The table below lists the outward shift of the neighbours, defect formation energy and maximum shift of a host atom of 15 sodium vacancies, all calculated with MACE-MPA-0 in MACE.

```
crystal	crystal structure	defect	mean outward shift of neighbours (Å)	defect formation energy (eV)	max. shift of a host atom (Å)
Na3BrCl2	P-6m2	Na vacancy (next to 6 Cl), cell of 23 atoms	0.190	3.9	0.3
Na2SiO3	Cmc2_1	Na vacancy, cell of 35 atoms	0.161	3.1	0.2
NaCl	rock salt	Na vacancy, cell of 31 atoms	0.152	3.7	0.2
NaSbO2	C2/c	Na vacancy, cell of 31 atoms	0.138	2.0	0.3
Na3SbO3	I-43m	Na vacancy, cell of 27 atoms	0.136	2.3	0.2
Na4SiO4	P-1	Na vacancy (site 1 of 4), cell of 35 atoms	0.123	2.6	0.2
Na2PtO2	Immm	Na vacancy, −1.2% biaxial strain in the (001) plane, cell of 34 atoms	0.115	1.4	0.2
Na2MgSiO4	Pc	Na vacancy (site 2 of 2), cell of 31 atoms	0.114	3.3	0.3
NaInO2	R-3m	Na vacancy, cell of 27 atoms	0.083	3.1	0.1
NaAlI4	Pnma	Na vacancy, cell of 23 atoms	0.081	2.7	0.4
Na2Be3S4	P-6m2	Na vacancy (12-fold site), cell of 26 atoms	0.034	1.8	0.1
NaSnP	P6_3mc	Na vacancy, cell of 23 atoms	0.028	1.1	0.0
NaAg2	cubic Laves	Na vacancy, cell of 23 atoms	-0.028	0.7	0.2
NaSrAs	P-62m	Na vacancy, cell of 26 atoms	-0.031	0.9	0.1
Na3Bi	Fm-3m	Na vacancy (next to 4 Bi and 4 Na), cell of 31 atoms	-0.499	-0.2	1.0
```

In this set, the Na vacancy in Na3Bi has the smallest outward shift of the neighbours, at -0.499 Å, and the Na vacancy in Na3BrCl2 the largest outward shift of the neighbours, at 0.190 Å. A higher defect formation energy tends to go with a larger outward shift of the neighbours, although not in every case.

This does not hold for the Na vacancy in NaInO2 and the Na vacancy in NaSbO2. The defect formation energy of the Na vacancy in NaInO2 is higher (3.1 eV against 2.0 eV), but its outward shift of the neighbours of 0.083 Å is smaller than the 0.138 Å of the Na vacancy in NaSbO2. Likewise, the Na vacancy in Na2MgSiO4 and the Na vacancy in Na3SbO3 do not follow the trend. The defect formation energy of the Na vacancy in Na2MgSiO4 is higher, at 3.3 eV against 2.3 eV for the Na vacancy in Na3SbO3, yet the outward shift of the neighbours of the Na vacancy in Na2MgSiO4, 0.114 Å, is smaller than that of the Na vacancy in Na3SbO3, 0.136 Å.

All defects are taken as neutral, with energies referred to the pure elements for any atoms added or removed.